Results for crystals that contain nickel: volume per atom, minimum optical phonon frequency and formation energy

Below are 15 crystals that contain nickel with their volume per atom, minimum optical phonon frequency and formation energy. The values come from calculations with MACE-MPA-0, run in MACE 0.3.16.

```
crystal	structure	volume per atom (Å³)	min. optical phonon at Γ (cm⁻¹)	formation energy (eV/atom)
HfNiGe	half-Heusler	16.741	178.6	-0.72
Al2Ni2CuRu	P-4m2	15.419	-60.9	-0.01
InNiAgAu	F-43m	16.860	89.6	-0.01
Ti2NiIrSi2	Pmn2_1	14.054	91.9	-0.92
Ti2Al5Ni	P2	15.366	-46.2	-0.25
Hf2NiPtSi2	P2_1/m	15.556	82.8	-0.99
Al4CoNi	P4/nmm	15.048	88.1	-0.37
Al5NiCu2Ag2	Cm	15.189	67.5	-0.20
Al7Co2Ni5	P2/m	11.895	101.8	-0.64
FeNi2Ru	Heusler	12.360	136.3	0.23
Y2Ni3AsCl	R3m	17.964	59.1	-0.62
Ni6Pd	R-3	11.617	141.3	0.03
FeNi4CuS8	F-43m	15.170	113.6	-0.33
AlNiBN	P4/nmm	9.245	-339.9	-0.35
NiPdRh4S8	F-43m	17.073	78.0	-0.44
```

The minimum optical phonon frequency ranges from −339.9 cm⁻¹ for AlNiBN to 178.6 cm⁻¹ for HfNiGe. No clear link between minimum optical phonon frequency and volume per atom appears in these data. Averaged over the 6 crystals that contain aluminium, the minimum optical phonon frequency is −31.6 cm⁻¹. For the others it is 107.9 cm⁻¹.

A negative entry in this table is an imaginary frequency. Such a frequency shows that this form of the structure is not stable.